Crystals that contain nitrogen, computed volume per atom and formation energy

The table lists the volume per atom and formation energy of 8 crystals that contain nitrogen, calculated with PET-OMAD-S in UPET.

| crystal | volume per atom (Å³) | formation energy (eV/atom) |
|---|---|---|
| CsRbHf2Cu2N4 (I-42m) | 18.5 | -0.6795 |
| AlW2N (P6_3/mmc) | 12.6 | -0.1107 |
| RuMoN2 (P3m1) | 9.9 | -0.0353 |
| Ga3In2B3N8 (Pm) | 10.1 | -0.2947 |
| Al5InN6 (P4/mmm) | 9.2 | -1.0078 |
| YSc2GaN4 (C2/m) | 11.6 | -1.4690 |
| AlIn2BN4 (Cm) | 11.5 | -0.3344 |
| TaMoN2 (Pmma) | 10.1 | -0.8643 |

In this set, the volume per atom is no guide to the formation energy. Of all entries, RuMoN2 shows the highest formation energy (-0.0353 eV/atom) and YSc2GaN4 the lowest formation energy (-1.4690 eV/atom). Similar volume per atom, different formation energy: YSc2GaN4 with 11.6 Å³ and -1.4690 eV/atom, AlIn2BN4 with 11.5 Å³ and -0.3344 eV/atom.